**Elastic constant C12, longitudinal speed of sound, elastic constant C13 and Young's modulus across a set of crystals that contain aluminium**

The table covers 14 crystals that contain aluminium. For each one it lists the elastic constant C12, longitudinal speed of sound, elastic constant C13 and Young's modulus, as calculated in MACE 0.3.16 with MACE-MPA-0.

```
crystal              C12 (GPa)  longitudinal speed of sound (km/s)  C13 (GPa)  Young's modulus (GPa)
AlCuTe2 (R3m)            39.30                               3.725      27.45                   47.4
AlGa5BiAs5 (P3m1)        44.53                               4.154      32.77                   66.4
AlInP2 (R3m)             59.86                               6.103      49.36                   97.0
Zr3Al3Cu2Pd (P-62m)      65.67                               5.393      92.91                  138.7
AlGa4N5 (I-4)            86.04                               7.286     121.30                  245.7
AlCuRh (P3m1)            90.06                               5.178      94.77                  145.7
Al2PN (R-3m)            104.30                               6.842      74.85                   96.2
ZrAlNi2 (P6_3/mmc)      107.24                               6.058      96.10                  182.2
AlCuO2 (R3m)            109.67                               5.915      80.66                   89.6
TiAlRu (I4mm)           111.52                               6.067     112.36                  181.2
Al3NiIrRu (P4mm)        137.23                               6.117     127.38                  273.6
AlInO3 (R32)            156.38                               7.199     109.35                  224.4
AlGaB2N4 (P-42m)        180.19                               9.747     168.53                  343.3
Al2Os6C (P4/mmm)        204.69                               4.803     259.12                  193.0
```

As a rule, the crystals with a higher elastic constant C13 also have a higher Young's modulus, though the rule is not strict. The tendency does not hold everywhere. Take AlCuO2 and AlInP2: AlCuO2 has the higher elastic constant C13, 80.66 GPa against 49.36 GPa, but its Young's modulus of 89.6 GPa is lower than the 97.0 GPa of AlInP2. It helps to group the crystals. Those that contain copper, 4 in all, have a mean Young's modulus of 105.3 GPa, while the others come to 190.3 GPa.